### Electronic permittivity and volume per atom across crystals of space group Pnma, as calculated

The electronic permittivity and volume per atom shown for these 9 crystals of space group Pnma are calculated values, obtained with r2SCAN in the unnamed code.

```json
[
  {"crystal": "La3NbO7", "electronic relative permittivity": 4.578, "volume per atom (Å³)": 15.14},
  {"crystal": "CaCl2", "electronic relative permittivity": 3.171, "volume per atom (Å³)": 23.21},
  {"crystal": "BaCl2", "electronic relative permittivity": 3.057, "volume per atom (Å³)": 29.65},
  {"crystal": "LaLuSe3", "electronic relative permittivity": 7.219, "volume per atom (Å³)": 27.50},
  {"crystal": "LaTa3O9", "electronic relative permittivity": 5.156, "volume per atom (Å³)": 12.20},
  {"crystal": "BiIO", "electronic relative permittivity": 6.673, "volume per atom (Å³)": 26.63},
  {"crystal": "PbF2", "electronic relative permittivity": 3.434, "volume per atom (Å³)": 15.96},
  {"crystal": "CsPbBr3", "electronic relative permittivity": 3.634, "volume per atom (Å³)": 38.48},
  {"crystal": "RbPbBr3", "electronic relative permittivity": 3.694, "volume per atom (Å³)": 36.06}
]
```

No clear link between electronic permittivity and volume per atom emerges from these rows.